# Point defects in crystals that contain oxygen: maximum atomic spin moment and maximum gap near the Fermi level

Below are PBE+rVV10L results for 8 point defects in crystals that contain oxygen. The calculations were run in VASP and give the maximum atomic spin moment and maximum gap near the Fermi level of each crystal. Structural relaxation was done separately, using r2SCAN.

\begin{tabular}{lrrrr}
\hline
crystal & crystal structure & defect & max. spin moment of an atom (μB) & max. gap near the Fermi level (eV) \\
\hline
SiGe3O8 & C2/m & Ge vacancy (site 1 of 2), cell of 47 atoms & 0.546 & 2.266 \\
Mg2SiSnO6 & R3 & Ga-doped, cell of 40 atoms & 0.095 & 3.814 \\
LuScAl2O6 & P-3m1 & Cl-doped, cell of 30 atoms & 0.226 & 3.626 \\
HfTiO4 & P2\_1/m & Ti vacancy, cell of 23 atoms & 0.715 & 2.562 \\
TaAlO4 & Pbcn & W-doped, cell of 48 atoms & 0.716 & 2.703 \\
NaReO4 & I4\_1/a & 6.25\% N & 0.466 & 2.365 \\
YScTa2O8 & P2 & 12.5\% F & 0.297 & 3.037 \\
SiGeO4 & C2 & 12.5\% Al & 0.207 & 3.837 \\
\hline
\end{tabular}

Maximum gap near the Fermi level and maximum atomic spin moment tend to move in opposite directions. Where the maximum gap near the Fermi level is larger, the maximum atomic spin moment is usually smaller. An example against the trend is W-doped TaAlO4. Its maximum gap near the Fermi level of 2.703 eV exceeds the 2.266 eV of the Ge vacancy in SiGe3O8. Its maximum atomic spin moment of 0.716 μB is nonetheless larger than that of the Ge vacancy in SiGe3O8, which is 0.546 μB. Of all crystals listed, SiGeO4 with 12.5% Al has the largest maximum gap near the Fermi level (3.837 eV). The Ge vacancy in SiGe3O8 has the smallest maximum gap near the Fermi level (2.266 eV).